# Computed formation energy, volume per atom, shear modulus and density of selected crystals of space group Pmn2_1

Listed below are 10 crystals of space group Pmn2_1 together with their formation energy, volume per atom, shear modulus and density. All values were obtained from PET-OMat-S calculations performed in UPET 0.3.1.

```
crystal     formation energy (eV/atom)  volume per atom (Å³)  shear modulus (GPa)  density (g/cm³)
AlNiPtAs                       -0.4798                  15.2                 32.7            9.738
ZrIrSi2                        -0.7277                  15.5                 55.2            9.082
GaInN2                         -0.1951                  13.8                 76.0            6.399
CuAgAs2Te2                     -0.0151                  27.5                 14.2            5.804
CuAgAs2Se2                     -0.0847                  24.1                 14.2            5.502
CuAgAs2S2                      -0.1161                  21.8                 17.6            4.903
TiAl2Cu                        -0.3047                  14.9                 56.2            4.608
AlInAs2                        -0.3459                  26.3                 31.2            4.598
Ti2SiC                         -0.5251                  12.3                 90.2            4.592
ScVSi2                         -0.5805                  15.5                 83.3            4.078
```

Crystals with a larger volume per atom tend to have a lower shear modulus, although the relation is not strict. One case that departs from this is ScVSi2, whose volume per atom of 15.5 Å³ exceeds the 14.9 Å³ of TiAl2Cu, while its shear modulus of 83.3 GPa is higher than the 56.2 GPa of TiAl2Cu.

Of the crystals listed, 5 contain arsenic. Their mean shear modulus is 22.0 GPa, against 72.2 GPa for the remainder. A similar volume per atom does not imply a similar shear modulus: AlNiPtAs (15.2 Å³, 32.7 GPa) and ScVSi2 (15.5 Å³, 83.3 GPa) are an example.